We calculate the Young's modulus, maximum zone-centre phonon frequency without LO shift and volume per atom of 8 crystals of three elements with MACE-MPA-0+D3(BJ), using MACE 0.3.16, and collect the results below. The mean atomic mass does not come from the calculations. It follows directly from the formula.

| crystal | Young's modulus (GPa) | mean atomic mass (u) | max. phonon at Γ, no LO shift (cm⁻¹) | volume per atom (Å³) |
|---|---|---|---|---|
| Si4SnC5 (I-4m2) | 316.64 | 29.1 | 839 | 11.32 |
| Al2TeO6 (P-42_1m) | 252.16 | 30.8 | 806 | 10.11 |
| SrSnO3 (cubic perovskite) | 222.49 | 50.9 | 679 | 13.62 |
| NbAlO4 (Pnc2) | 190.96 | 30.6 | 849 | 10.30 |
| GaSiO3 (P-31m) | 170.30 | 29.2 | 774 | 11.58 |
| W4MoS10 (Cm) | 97.02 | 76.8 | 458 | 17.64 |
| MgSnS2 (I4mm) | 57.09 | 51.8 | 320 | 20.95 |
| Cd4HgS5 (Cm) | 34.48 | 81.1 | 284 | 25.48 |

Si4SnC5 tops the table in Young's modulus with 316.64 GPa. Cd4HgS5 sits at the bottom with 34.48 GPa. Crystals with a higher Young's modulus mostly have a smaller volume per atom. One exception is Si4SnC5 compared with Al2TeO6. Its Young's modulus is higher (316.64 GPa against 252.16 GPa), while its volume per atom is larger (11.32 Å³ against 10.11 Å³).